The table below lists the surface energy and mean nearest-neighbour distance of 11 films with (311) faces, as they were calculated with PET-MAD-S 1.6 in UPET 0.3.1.

| crystal | crystal structure | film | surface energy (J/m²) | mean nearest-neighbour distance (Å) |
|---|---|---|---|---|
| Ir(311) | fcc | 6.9 Å | 2.918 | 2.6007 |
| Cu(311) | fcc | 4.3 Å | 1.868 | 2.4408 |
| Ta(311) | bcc | 4.5 Å | 2.943 | 2.5957 |
| Rh(311) | fcc | 9.1 Å | 2.613 | 2.6088 |
| Mg(311) | fcc | 9.5 Å | 0.824 | 3.1162 |
| Cu3Pt(311) | Cu3Au type | 6.6 Å | 2.010 | 2.5113 |
| Al2Ru(311) | antifluorite | 12.2 Å | 1.803 | 2.4426 |
| Mn(311) | fcc | 13.6 Å | 3.459 | 2.3266 |
| Al2Pd(311) | antifluorite | 7.1 Å | 1.692 | 2.4734 |
| Ag(311) | fcc | 4.9 Å | 1.086 | 2.7899 |
| AuGe2(311) | fluorite | 3.7 Å | 0.733 | 2.4098 |

The largest mean nearest-neighbour distance in the table was that of Mg(311), 3.1162 Å, and the smallest was that of Mn(311), 2.3266 Å. No clear relation between the mean nearest-neighbour distance and the surface energy appeared in this table. For Cu(311) and AuGe2(311), the mean nearest-neighbour distance was almost the same (2.4408 Å and 2.4098 Å), while the surface energy was not (1.868 J/m² and 0.733 J/m²).